## Computed density, volume per atom and band gap of selected crystals of space group P-62m that contain oxygen

Values of density, volume per atom and band gap were computed with r2SCAN in VASP for 15 crystals of space group P-62m that contain oxygen. They are listed below. The mean atomic mass depends only on the formula and is therefore not a calculated result.

```
crystal     density (g/cm³)  volume per atom (Å³)  band gap (eV)  mean atomic mass (u)
TiO                    5.14                  10.3            0.0                 31.93
Y3TiO6                 3.98                  17.1            0.0                 41.06
La3TiO6                4.60                  20.2            0.0                 56.06
ZrO                    6.91                  12.9            0.0                 53.61
Y3MnO6                 4.09                  16.9            0.0                 41.77
Y3CoO6                 4.16                  16.8            0.0                 42.16
NaO                    2.69                  12.1            2.5                 19.49
RbO                    4.01                  21.0            2.5                 50.73
K3Nb3B2O12             3.85                  13.2            2.5                 30.48
Ba2H3NO6               4.07                  13.2            3.0                 32.31
Ba3SrCa2O6             5.31                  17.6            3.1                 56.31
Ba3Sr2CaO6             5.51                  18.2            3.2                 60.28
Sr2H3NO6               3.57                  11.2            3.2                 24.02
Ca2H3NO6               2.77                   9.7            3.2                 16.10
K3Ta3B2O12             5.52                  13.2            3.2                 43.69
```

The largest volume per atom in the table is that of RbO, 21.0 Å³, and the smallest is that of Ca2H3NO6, 9.7 Å³. The volume per atom and the mean atomic mass tend to increase together: crystals with a larger volume per atom mostly have a higher mean atomic mass. This does not hold for Y3TiO6 and ZrO: Y3TiO6 has the larger volume per atom of the two, 17.1 Å³ compared with 12.9 Å³, while its mean atomic mass of 41.06 u is lower than the 53.61 u of ZrO. RbO and Ba3SrCa2O6 also deviate from the trend: RbO has the larger volume per atom (21.0 Å³ against 17.6 Å³), but its mean atomic mass is lower (50.73 u against 56.31 u). In the series Ca2H3NO6 9.7 Å³, Sr2H3NO6 11.2 Å³, Ba2H3NO6 13.2 Å³, one element is replaced by the next one down its group, and the volume per atom increases at every step. Averaged over the 3 crystals that contain hydrogen, the volume per atom is 11.4 Å³, compared with 15.8 Å³ for the remaining crystals.